# Calculated c-axis Drude plasma energy and mean nearest-neighbour distance of crystals that contain zirconium

Set out below are the c-axis Drude plasma energy and mean nearest-neighbour distance of 6 crystals that contain zirconium. Every value was calculated with the unnamed code, using r2SCAN.

```
crystal   structure  c-axis Drude plasma energy (eV)  mean nearest-neighbour distance (Å)
ZrHfTiN3       P3m1                              6.8                                 2.21
Zr2TaC3       P-3m1                              5.2                                 2.29
Zr2CN           R3m                              4.2                                 2.16
Zr3C2N        P-3m1                              4.1                                 2.32
ZrWSi          P3m1                              2.9                                 2.54
ZrTiSi       P4/nmm                              2.6                                 2.71
```

There is a general tendency for the c-axis Drude plasma energy to be lower in those crystals whose mean nearest-neighbour distance is larger. Compare ZrHfTiN3 with Zr2CN: the mean nearest-neighbour distance is larger for ZrHfTiN3 (2.21 Å, against 2.16 Å), whereas the c-axis Drude plasma energy is higher (6.8 eV, against 4.2 eV). Of the crystals in the table, ZrTiSi has the largest mean nearest-neighbour distance, at 2.71 Å, and Zr2CN the smallest, at 2.16 Å.